## Calculated surface energy, mean nearest-neighbour distance, ionisation energy and electron affinity of films with (11-20) faces

The table lists the surface energy, mean nearest-neighbour distance, ionisation energy and electron affinity of 10 films with (11-20) faces, calculated with PBEsol in Quantum ESPRESSO 7.5.

```
crystal           crystal structure   film  surface energy (J/m²)  mean nearest-neighbour distance (Å)  ionisation energy (eV)  electron affinity (eV)
LiScTe2(11-20)                  R3m  9.2 Å                 -0.030                               2.7565                   4.765                    3.97
PdAs2O6(11-20)                P-31m  7.3 Å                  0.973                               1.8427                   6.535                    6.44
MgZn3HgS5(11-20)                R3m  3.9 Å                  0.347                               2.2670                   5.990                    3.59
AlGa2N3(11-20)                 P3m1  6.3 Å                  2.066                               1.8579                   5.834                    3.94
CdS(11-20)                 wurtzite  8.3 Å                  0.388                               2.4688                   6.118                    4.28
ZnCdHgSe3(11-20)               P3m1  4.2 Å                  0.229                               2.4733                   5.638                    3.94
La2MgTiO6(11-20)                R-3  5.6 Å                  1.033                               1.9852                   5.827                    2.37
NaScO2(11-20)                  R-3m  7.9 Å                  1.591                               2.1115                   4.455                    1.52
Al2GaP2N(11-20)                P3m1  5.5 Å                  0.822                               2.1015                   5.380                    4.75
ZnGeN2(11-20)                   R3m  9.5 Å                  1.279                               1.8475                   5.399                    5.11
```

Crystals with a higher surface energy mostly have a smaller mean nearest-neighbour distance. NaScO2(11-20) and PdAs2O6(11-20) run against this: NaScO2(11-20) has the higher surface energy (1.591 J/m² against 0.973 J/m²), yet its mean nearest-neighbour distance is larger (2.1115 Å against 1.8427 Å). The mean nearest-neighbour distance is largest for LiScTe2(11-20) and smallest for PdAs2O6(11-20), at 2.7565 Å and 1.8427 Å.